Crystals of four elements: bulk modulus and shear modulus

For 8 crystals of four elements, the bulk modulus and shear modulus were calculated with PET-OMat-S, using UPET, and the results are collected in the table.

```
crystal               bulk modulus (GPa)  shear modulus (GPa)
ZnIn2TeSe3 (Cm)                       28                   16
CuAgAu2Sn2 (Immm)                     83                   23
AlGa2AsN2 (Pm)                        86                   47
Mg2CdCoO4 (Pm)                       109                   35
Mn2FeCoNi12 (I4/mmm)                 173                   92
NbNiRuSi2 (I-4m2)                    189                   65
CoNi2PdPt (Pc)                       196                   86
Al2GaB3N6 (P31m)                     236                  129
```

No crystal here exceeds Al2GaB3N6 in shear modulus, which reaches 129 GPa, and none falls below ZnIn2TeSe3, which comes to 16 GPa. Crystals with a higher bulk modulus tend to have a higher shear modulus as well. The tendency does not hold for Mg2CdCoO4 compared with AlGa2AsN2. With 109 GPa its bulk modulus is higher than the 86 GPa of AlGa2AsN2, while its shear modulus of 35 GPa is lower than 47 GPa.